## Computed maximum atomic spin moment and maximum gap near the Fermi level for point defects in crystals that contain oxygen

The table below lists the maximum atomic spin moment and maximum gap near the Fermi level of 10 point defects in crystals that contain oxygen, calculated with PBE in SIESTA. The structures were taken from an earlier relaxation with PBEsol.

| crystal | crystal structure | defect | max. spin moment of an atom (μB) | max. gap near the Fermi level (eV) |
|---|---|---|---|---|
| AlBiO3 | R3c | Zn-doped, cell of 40 atoms | 0.1 | 2.8 |
| MgTi2CdO6 | R3 | Ta-doped, cell of 40 atoms | 0.1 | 3.2 |
| SiO2 | P4_12_12 | Bi-doped, cell of 24 atoms | 0.3 | 4.0 |
| Mg4SiGeO8 | P3m1 | Mg vacancy (site 2 of 2), cell of 27 atoms | 0.4 | 3.7 |
| MnHO2 | P2_1/c | 12.5% Zn | 3.7 | 0.3 |
| Ga3InO6 | Cm | 16.7% N | 0.8 | 0.9 |
| Nb2O5 | Pbam | N-doped, cell of 28 atoms | 0.6 | 1.1 |
| NaCrO2 | R-3m | F-doped, cell of 28 atoms | 3.0 | 1.0 |
| Mg3B2O6 | Pnnm | Mg vacancy (site 1 of 2), cell of 43 atoms | 0.2 | 5.2 |
| NaHO | P2_1/m | N-doped, cell of 24 atoms | 0.8 | 1.4 |

Crystals with a larger maximum gap near the Fermi level tend to have a smaller maximum atomic spin moment. The trend does not hold for Bi-doped SiO2 and Zn-doped AlBiO3. Although the maximum gap near the Fermi level of Bi-doped SiO2 is larger, at 4.0 eV compared with 2.8 eV, its maximum atomic spin moment is larger: 0.3 μB against 0.1 μB. Of all entries, the Mg vacancy in Mg3B2O6 shows the largest maximum gap near the Fermi level and MnHO2 with 12.5% Zn the smallest, with values of 5.2 eV and 0.3 eV. The 3 crystals that contain magnesium have a mean maximum gap near the Fermi level of 4.0 eV, while the others average 1.6 eV.